Crystals of space group I4/mcm compared by linear thermal expansion coefficient at 300 K and shear modulus

The table below lists the linear thermal expansion coefficient at 300 K and shear modulus of 8 crystals of space group I4/mcm. All values were calculated with PBEsol in VASP.

| crystal | linear thermal expansion at 300 K (×10⁻⁶/K) | shear modulus (GPa) |
|---|---|---|
| KBrF4 | 42.1 | 9 |
| GaPt3 | 9.5 | 73 |
| AlPt3 | 8.8 | 88 |
| Ti2Fe | 7.4 | 23 |
| Ta2Co | 6.9 | 84 |
| Hf2Si | 6.9 | 106 |
| Mn2B | 6.5 | 192 |
| Ta2Be | 6.5 | 115 |

As a general tendency, the linear thermal expansion coefficient at 300 K is smaller where the shear modulus is higher. Here is one case that does not fit: the shear modulus is 73 GPa for GaPt3 and 23 GPa for Ti2Fe, while the linear thermal expansion coefficient at 300 K is 9.5 ×10⁻⁶/K for GaPt3 and 7.4 ×10⁻⁶/K for Ti2Fe, so GaPt3 has the larger linear thermal expansion coefficient at 300 K of the two.